Calculated c-axis lattice thermal conductivity at 300 K, Grüneisen parameter and entropy at 298 K for crystals that contain nitrogen

For 11 crystals that contain nitrogen, we calculated the c-axis lattice thermal conductivity at 300 K, Grüneisen parameter and entropy at 298 K with PBEsol in VASP, and the results are gathered in the table below.

| crystal | structure | c-axis lattice thermal conductivity at 300 K (W/(m K)) | Grüneisen parameter at 300 K | entropy at 298 K (J/(K·mol of atoms)) |
|---|---|---|---|---|
| AlN | P4_2/mnm | 274.60 | 0.69 | 10.6 |
| ScN | P6_3/mmc | 120.91 | 1.20 | 15.0 |
| Al6P5N | P31m | 40.86 | 0.47 | 19.8 |
| Ga3P2N | I-4m2 | 25.02 | 0.86 | 24.0 |
| YAlN2 | P3m1 | 19.49 | 0.91 | 17.7 |
| In3P2N | I-4m2 | 19.02 | 0.69 | 30.0 |
| Sc2InN3 | P-3m1 | 8.82 | 1.89 | 18.6 |
| CdCN2 | R-3m | 8.17 | 1.26 | 21.3 |
| ScAlGaN3 | P3m1 | 7.97 | 1.96 | 15.8 |
| GaInN2 | R-3m | 5.35 | 2.50 | 22.4 |
| ScGaInN3 | P3m1 | 5.09 | 2.14 | 20.4 |

The highest c-axis lattice thermal conductivity at 300 K in the table belongs to AlN (274.60 W/(m K)). The lowest c-axis lattice thermal conductivity at 300 K belongs to ScGaInN3 (5.09 W/(m K)). Crystals with a larger Grüneisen parameter mostly have a lower c-axis lattice thermal conductivity at 300 K, although this is a tendency rather than a strict rule. Not every pair follows this. Although ScN has a larger Grüneisen parameter than In3P2N (1.20 against 0.69), its c-axis lattice thermal conductivity at 300 K is higher (120.91 W/(m K) against 19.02 W/(m K)).